## Refractive index at 193 nm and effective electron mass across crystals that contain oxygen

Refractive index at 193 nm and effective electron mass, calculated with r2SCAN in VASP 6.6.1, for 16 crystals that contain oxygen. Values are below.

```
crystal,structure,refractive index at 193 nm,electron mass (mₑ)
ScAgO2,R-3m,1.61,0.6
AlCuO2,P6_3/mmc,1.64,0.7
TiGeO3,cubic perovskite,1.89,0.3
CaWO4,I4_1/a,2.04,3.4
InGaZnO4,R3m,2.06,0.2
SnPbO3,cubic perovskite,2.17,0.3
In2O3,R-3c,2.26,0.2
Be4SO3,Imma,2.35,0.5
LaAl2BiO6,P-3m1,2.36,0.5
BaHfN2O8,P-3m1,2.37,0.7
LaLuAl2O6,P-3m1,2.38,0.4
Ta2PbBi2O9,I4/mmm,2.38,0.5
LaSeO,Cmce,2.44,0.5
Ba2SnO4,I4/mmm,2.52,0.4
LaGaO3,cubic perovskite,2.55,0.6
PbZrO3,cubic perovskite,2.57,0.3
```

For refractive index at 193 nm, PbZrO3 is at the top with 2.57 and ScAgO2 at the bottom with 1.61. In this table, effective electron mass does not track refractive index at 193 nm in any visible way.